For 19 crystals that contain lead, the elastic constant C33, mean nearest-neighbour distance and shear modulus were computed with PET-OMAD-S. The program used was UPET. The table summarises the results.

```
crystal             C33 (GPa)  mean nearest-neighbour distance (Å)  shear modulus (GPa)
LaAgPb5 (P4/mmm)           57                                 3.13                 6.74
SnPb3 (P3m1)               55                                 2.94                10.55
GeSnPb2 (P-4m2)            50                                 2.80                14.20
Li4CdPdPb2 (R3m)           94                                 2.77                15.55
Ge5Sn2Pb3 (R3m)            74                                 2.68                16.70
SiSnPb2 (P3m1)             78                                 2.74                16.89
Ca4Li2PbBi (R-3m)          64                                 3.26                18.07
Li4Au2SnPb (R3m)          108                                 2.77                18.52
Li4AlAu2Pb (R3m)          101                                 2.66                21.27
CaPbTe2 (P4/mmm)          104                                 3.19                21.75
Sn4PbSe5 (I4/mmm)         129                                 2.96                21.96
Ge4SnPb (P3m1)             91                                 2.57                22.21
Si5Pb3 (R3m)              103                                 2.49                25.25
Cd2SnPb2S5 (R3m)           90                                 2.81                25.44
Li2PbAsN (P4/mmm)         127                                 2.29                27.10
MgPb2SeS2 (P3m1)           93                                 2.80                29.95
Ge11Pb (P3m1)             119                                 2.49                31.52
Hf2W2PbS6 (P4/mmm)        131                                 2.50                47.50
GePbC2 (P-4m2)            217                                 2.07                78.79
```

In most cases, a crystal whose shear modulus is higher also has an elastic constant C33 that is higher. The tendency does not hold for every pair. Compare Cd2SnPb2S5 and Li4Au2SnPb: Cd2SnPb2S5 has the higher shear modulus (25.44 GPa against 18.52 GPa), while its elastic constant C33 is lower (90 GPa against 108 GPa). Of the crystals in the table, GePbC2 has the highest elastic constant C33, 217 GPa, and GeSnPb2 has the lowest, 50 GPa.

A word of caution is in order. Calculations like these do not reveal whether all of these crystals can be made, and some are known only on paper.